**Table of gap between filled and empty levels and change in volume per atom for point defects in crystals that contain oxygen**

I ran r2SCAN+rVV10 calculations in the unnamed code for 12 point defects in crystals that contain oxygen. The table gives their gap between filled and empty levels and change in volume per atom.

```
crystal    crystal structure                      defect  gap between filled and empty levels (eV)  change in volume (%)
Sr2NbAlO6              Fm-3m  Cl-doped, cell of 40 atoms                                      0.00                  3.54
Mg2GeO4               spinel  Ag-doped, cell of 56 atoms                                      0.00                  1.48
InGaZnO4                 R3m  Mn-doped, cell of 28 atoms                                      0.08                  0.83
TaNO                    C2/m  Bi-doped, cell of 48 atoms                                      1.68                  1.30
YVO4                  I4_1/a   S-doped, cell of 24 atoms                                      1.87                  4.64
ZrHf3O8                P-4m2                    8.33% Si                                      4.77                 -1.16
GeO2                  rutile                    6.25% Pb                                      2.11                  2.92
SrWO4                 I4_1/a                      25% Lu                                      0.05                 -6.12
GaBO3                   R-3c  Ge-doped, cell of 40 atoms                                      0.72                  3.21
BaNiO2                  Cmcm                    12.5% Al                                      0.00                  0.42
TiO2                  rutile                    12.5% La                                      0.00                  9.91
SrO2                    Cmcm                    12.5% Ba                                      2.88                  2.99
```

The change in volume per atom of TiO2 with 12.5% La is the largest here, 9.91 %. The change in volume per atom of SrWO4 with 25% Lu is the smallest, -6.12 %. There is no clear link between gap between filled and empty levels and change in volume per atom among these crystals.